The table lists the mean nearest-neighbour distance, elastic constant C33 and elastic constant C44 of 16 crystals of space group R-3m, calculated with PET-MAD-S 1.6 in UPET.

```
crystal    mean nearest-neighbour distance (Å)  C33 (GPa)  C44 (GPa)
MgSn2Sb2                                2.9699      55.79       23.1
RbTe2Se6                                2.7296      43.31        3.0
Zn2Au3                                  2.7220     166.66       17.7
ScGaAs2                                 2.6820     155.36       17.6
CuAgCl2                                 2.5965      78.84        3.7
Ta2GeC                                  2.3311     252.52       53.1
Zr5CN4                                  2.2982     362.79      168.7
NaSbF4                                  2.2809      64.52       29.4
Zr3Hf2N5                                2.2701     341.11      171.1
Hf3MoC4                                 2.2630     417.41      192.7
KLuF4                                   2.2625      85.74       31.4
HfNb4C2N3                               2.2071     379.07      161.4
Al2CS                                   2.1999     378.48       81.2
Sc3GaN4                                 2.1994     430.47      113.3
Ti3Nb2N5                                2.1449     368.26      178.6
ZrAlN2                                  2.1302     555.07      133.0
```

Where the elastic constant C33 is higher, the mean nearest-neighbour distance is usually smaller. Take Zn2Au3 and NaSbF4. The elastic constant C33 of Zn2Au3 is higher, 166.66 GPa against 64.52 GPa, but its mean nearest-neighbour distance, 2.7220 Å, is larger than that of NaSbF4, 2.2809 Å. The mean nearest-neighbour distance ranges from 2.1302 Å for ZrAlN2 to 2.9699 Å for MgSn2Sb2.